The following table covers 12 crystals of space group P4/mmm and gives their elastic constant C12 and density as calculated with PET-OMAD-S in UPET.

| crystal | C12 (GPa) | density (g/cm³) |
|---|---|---|
| TaCu2Ir | 250.3 | 15.164 |
| Co2NiSi3 | 226.7 | 6.824 |
| TaNbW2 | 183.3 | 16.112 |
| LiZnPt6 | 159.9 | 18.114 |
| TiNb2Ru3 | 152.1 | 9.913 |
| TiTaAl5Mo | 129.5 | 6.104 |
| Ti2GaCu | 100.0 | 6.583 |
| ZrTiTaAl5 | 96.9 | 5.705 |
| LuYIn6 | 45.8 | 8.417 |
| Na2Mg3P2S | 35.1 | 2.349 |
| CsAg4Se3 | 27.6 | 6.819 |
| SnSF2 | 1.9 | 3.750 |

The elastic constant C12 and the density mostly increase together across the table. One exception is TiTaAl5Mo compared with LuYIn6. Its elastic constant C12 is higher (129.5 GPa against 45.8 GPa), while its density is lower (6.104 g/cm³ against 8.417 g/cm³). The tendency also fails for ZrTiTaAl5 relative to CsAg4Se3. The elastic constant C12 of ZrTiTaAl5 is higher, at 96.9 GPa against 27.6 GPa, but its density is lower, at 5.705 g/cm³ against 6.819 g/cm³. LiZnPt6 tops the table in density with 18.114 g/cm³. Na2Mg3P2S sits at the bottom with 2.349 g/cm³.

The calculations say nothing about whether each of these crystals can be made. Some of them exist only on paper.